### Calculated mean nearest-neighbour distance and maximum zone-centre phonon frequency without LO shift of crystals of space group Pnnm

Calculations with PET-OMat-S, performed in UPET 0.3.1, provide the mean nearest-neighbour distance and maximum zone-centre phonon frequency without LO shift of the 10 crystals of space group Pnnm shown below. The mean atomic mass is not a calculated result but follows directly from the chemical formula.

\begin{tabular}{lrrr}
\hline
crystal & mean atomic mass (u) & mean nearest-neighbour distance (Å) & max. phonon at Γ, no LO shift (cm⁻¹) \\
\hline
P2TeO8 & 28.9 & 1.59 & 1289.64 \\
FeP2 & 39.3 & 2.24 & 491.12 \\
FeS2 & 40.0 & 2.23 & 450.63 \\
RuS2 & 55.1 & 2.27 & 466.65 \\
FeAs2 & 68.6 & 2.37 & 309.96 \\
WMoN2 & 77.0 & 2.19 & 608.35 \\
RuSe2 & 86.3 & 2.47 & 275.64 \\
MoTe2 & 117.0 & 2.70 & 230.53 \\
RuTe2 & 118.8 & 2.64 & 227.15 \\
NiPb2 & 157.7 & 2.62 & 207.03 \\
\hline
\end{tabular}

As a rule, though with some exceptions, the mean nearest-neighbour distance is smaller for crystals whose maximum zone-centre phonon frequency without LO shift is higher. The tendency does not hold for MoTe2 and NiPb2: MoTe2 has the higher maximum zone-centre phonon frequency without LO shift of the two, 230.53 cm⁻¹ against 207.03 cm⁻¹, but its mean nearest-neighbour distance, 2.70 Å, is larger than that of NiPb2, 2.62 Å. Along RuS2 466.65 cm⁻¹, RuSe2 275.64 cm⁻¹, RuTe2 227.15 cm⁻¹, where a single element is exchanged for the one below it in the periodic table, every step brings a decrease in maximum zone-centre phonon frequency without LO shift. The highest maximum zone-centre phonon frequency without LO shift belongs to P2TeO8 (1289.64 cm⁻¹), the lowest to NiPb2 (207.03 cm⁻¹).